**Calculated bulk modulus, shear modulus, density and formation energy of crystals that contain mercury**

The table below lists the bulk modulus, shear modulus, density and formation energy of 14 crystals that contain mercury, calculated with PET-OMAD-S in UPET 0.3.1.

```
crystal	bulk modulus (GPa)	shear modulus (GPa)	density (g/cm³)	formation energy (eV/atom)
HgSiN2 (R3m)	158.57	57	8.71	0.0617
GaAgHg2S4 (Pmn2_1)	62.29	18	6.36	-0.3573
Hg4PbSe2S3 (I4mm)	62.04	22	9.33	-0.1397
CdHg3S4 (Cm)	58.97	14	6.95	-0.2988
BeHg3SeS3 (R3m)	58.54	15	7.07	-0.2999
NaSc2HgTe4 (P4/mmm)	54.94	23	6.47	-0.8239
CdHg2Se3 (Cm)	50.36	14	7.27	-0.3190
CdHgTeS (Pmm2)	48.09	13	6.65	-0.2994
CdHg5Te6 (P31m)	38.39	11	7.53	-0.1730
Mg2ZnHgTe4 (Cm)	37.97	13	5.31	-0.5295
MgHgTe2 (P3m1)	37.57	11	5.87	-0.4700
Al3InHg2Se8 (C2)	32.98	19	5.63	-0.6076
Al2HgTe4 (P-42m)	31.55	15	5.74	-0.3260
AgAu3Hg4Te4I4 (Pm)	26.05	9	7.95	-0.1434
```

The density ranges from 5.31 g/cm³ for Mg2ZnHgTe4 to 9.33 g/cm³ for Hg4PbSe2S3. Where the density is higher, the formation energy is in most cases higher too. Compared with Al2HgTe4, NaSc2HgTe4 has the higher density (6.47 g/cm³ against 5.74 g/cm³), but its formation energy, -0.8239 eV/atom, is lower than the -0.3260 eV/atom of Al2HgTe4. Although the density of GaAgHg2S4 (6.36 g/cm³) is close to that of NaSc2HgTe4 (6.47 g/cm³), their formation energy differs clearly, at -0.3573 eV/atom and -0.8239 eV/atom.